Table of volume per atom, elastic constant C12 and density for crystals of two elements

Below are the volume per atom, elastic constant C12 and density of 8 crystals of two elements. All values were calculated with r2SCAN+SOC in VASP 6.6.1.

```
crystal,structure,volume per atom (Å³),C12 (GPa),density (g/cm³)
YF3,ReO3 type,20.6,12,2.942
YSb,rock salt,29.9,20,5.841
Mg2Si,antifluorite,21.1,24,2.010
InF3,ReO3 type,17.8,25,4.007
InAs,wurtzite,28.5,41,5.533
ScAl3,Cu3Au type,17.1,44,3.065
AlF3,ReO3 type,11.6,44,3.008
AlN,rock salt,8.2,180,4.145
```

For elastic constant C12, the extremes were AlN at 180 GPa and YF3 at 12 GPa. Where the volume per atom was larger, the elastic constant C12 was usually lower. A counterexample was InAs compared with YF3. Its volume per atom of 28.5 Å³ exceeded the 20.6 Å³ of YF3, but its elastic constant C12 of 41 GPa was higher than the 12 GPa of YF3. The mean elastic constant C12 was 89 GPa for the 3 crystals that contain aluminium, against 24 GPa for the rest.